### Surface energy, work function, mean nearest-neighbour distance and density of states near the Fermi level of films with (001) faces that contain silicon

The following table contains calculated values of surface energy, work function, mean nearest-neighbour distance and density of states near the Fermi level for 8 films with (001) faces that contain silicon. The calculations were carried out in the unnamed code with PBEsol.

| crystal | crystal structure | film | surface energy (J/m²) | work function (eV) | mean nearest-neighbour distance (Å) | DOS within 0.2 eV of the Fermi level (states/eV per atom) |
|---|---|---|---|---|---|---|
| CoNiSi2(001) | P2_1 | 8.8 Å | 1.54 | 4.77 | 2.289 | 0.494 |
| Si2C(001) | Fd-3m | 10.1 Å | 0.98 | 4.04 | 2.001 | 0.361 |
| Ni2RuSi6(001) | Immm | 17.4 Å | 1.87 | 5.09 | 2.341 | 0.337 |
| PdSi(001) | Pnma | 15.2 Å | 1.81 | 4.68 | 2.421 | 0.374 |
| ZrSi(001) | Pnma | 7.9 Å | 2.52 | 3.95 | 2.550 | 0.859 |
| TiSi2(001) | Fddd | 6.4 Å | 2.15 | 3.85 | 2.529 | 0.872 |
| NiSi(001) | P2_13 | 13.4 Å | 1.05 | 4.75 | 2.312 | 0.354 |
| TiSi(001) | Pnma | 5.0 Å | 2.65 | 4.36 | 2.455 | 1.221 |

- Of all crystals in the table, TiSi(001) has the highest surface energy, 2.65 J/m², while Si2C(001) has the lowest surface energy, 0.98 J/m².
- A larger mean nearest-neighbour distance mostly goes with a higher surface energy in this table, but not in every case.
- An exception to this tendency is formed by PdSi(001) and Ni2RuSi6(001). The mean nearest-neighbour distance of PdSi(001) is larger (2.421 Å against 2.341 Å), yet its surface energy (1.81 J/m²) is lower than that of Ni2RuSi6(001) (1.87 J/m²).